Crystals of space group P3m1: effective hole mass and mean nearest-neighbour distance

This entry recorded the effective hole mass and mean nearest-neighbour distance of 10 crystals of space group P3m1. All values were calculated at the rev-vdW-DF2 level with Quantum ESPRESSO 7.5.

| crystal | hole mass (mₑ) | mean nearest-neighbour distance (Å) |
|---|---|---|
| CuBiNF | 2.20 | 2.04 |
| ZrPbCO | 2.07 | 2.18 |
| AuBiNF | 1.38 | 2.21 |
| WMo3Te3Se5 | 1.31 | 2.60 |
| GaGe2BiS5 | 0.50 | 2.63 |
| Mo2Te3Se | 1.64 | 2.68 |
| Mo4Te7Se | 1.48 | 2.71 |
| Sn3Se5S | 0.64 | 2.72 |
| Ge3Te2Se | 0.22 | 2.79 |
| YGe2SbTe5 | 0.15 | 2.98 |

No crystal in the table exceeded YGe2SbTe5 in mean nearest-neighbour distance, which came to 2.98 Å, and none fell below CuBiNF, at 2.04 Å. A larger mean nearest-neighbour distance mostly went together with a smaller effective hole mass. An exception was Mo2Te3Se: its mean nearest-neighbour distance of 2.68 Å was larger than the 2.21 Å of AuBiNF, yet its effective hole mass, 1.64 mₑ, was larger than that of AuBiNF, 1.38 mₑ.